## Debye temperature, shear modulus and bulk modulus across crystals that contain indium

Below are calculated Debye temperature, shear modulus and bulk modulus for 14 crystals that contain indium. Method: SevenNet-0, program: SevenNet.

```
crystal              elastic Debye temperature (K)  shear modulus (GPa)  bulk modulus (GPa)
YScAlInN4 (Cm)                              574.69                   90              183.94
ScAlIn2N4 (Cmmm)                            519.39                   79              190.64
YInN2 (C2/m)                                446.53                   72              149.51
Sc2Al3InCu3O12 (Cm)                         416.17                   36              160.73
GaIn7N8 (Pmm2)                              373.42                   51              118.49
AlIn3P4 (P-43m)                             298.99                   28               60.60
AlInS3 (R-3)                                253.27                   16               71.61
Ga2In2SbP3 (Cm)                             229.75                   20               49.02
MnInNi2 (Pm-3m)                             219.51                   21              117.53
Mg3In (Cu3Au type)                          170.63                    7               38.04
AlInBiAs (Pm)                               158.27                   13               41.78
In2CuAu (Cmmm)                              144.94                   13               71.76
In2BiAs (P-4m2)                             127.17                    9               35.43
In4Pt (Im-3m)                               112.98                    8               68.41
```

Crystals with a higher shear modulus mostly have a higher Debye temperature as well, though not in every case. Compare MnInNi2 and AlInS3: MnInNi2 has a shear modulus of 21 GPa and AlInS3 one of 16 GPa, so MnInNi2 has the higher shear modulus. Its Debye temperature is lower, though: 219.51 K for MnInNi2, 253.27 K for AlInS3. The same thing happens with In2CuAu and Mg3In. With 13 GPa, In2CuAu has the higher shear modulus (against 7 GPa for Mg3In), but its Debye temperature is lower: 144.94 K against 170.63 K.